For 7 films with (111) faces, the work function and density of states near the Fermi level were calculated with revPBE in SIESTA 5.4.2 and collected in the table below. The crystal structures had been relaxed with PBE before these calculations.

```
crystal         crystal structure                     film  work function (eV)  DOS within 0.2 eV of the Fermi level (states/eV per atom)
Ti3Sn(111)             Cu3Au type                    7.2 Å                3.73                                                        1.6
Mo(111)                       bcc                    5.5 Å                3.34                                                        1.3
Co3W(111)              Cu3Au type                    8.3 Å                4.68                                                        1.0
Fe5Co6Ni9(111)                  –  10 Å, Co at the surface                4.62                                                        0.9
FeNi3(111)                      –  10 Å, Ni at the surface                4.57                                                        0.8
Fe5Ni9Pd6(111)                  –  10 Å, Pd at the surface                4.86                                                        0.8
Fe5Ni9Pt6(111)                  –  10 Å, Pt at the surface                5.13                                                        0.7
```

Of all entries, Ti3Sn(111) had the highest density of states near the Fermi level, at 1.6 states/eV per atom, and Fe5Ni9Pt6(111) the lowest, at 0.7 states/eV per atom. Where the density of states near the Fermi level was higher, the work function was mostly smaller.

Co3W(111) and FeNi3(111) did not fit this. The density of states near the Fermi level of Co3W(111) was higher (1.0 states/eV per atom against 0.8 states/eV per atom), but its work function, 4.68 eV, was larger than the 4.57 eV of FeNi3(111). The mean density of states near the Fermi level was 0.8 states/eV per atom for the 4 crystals that contain nickel and 1.3 states/eV per atom for the rest.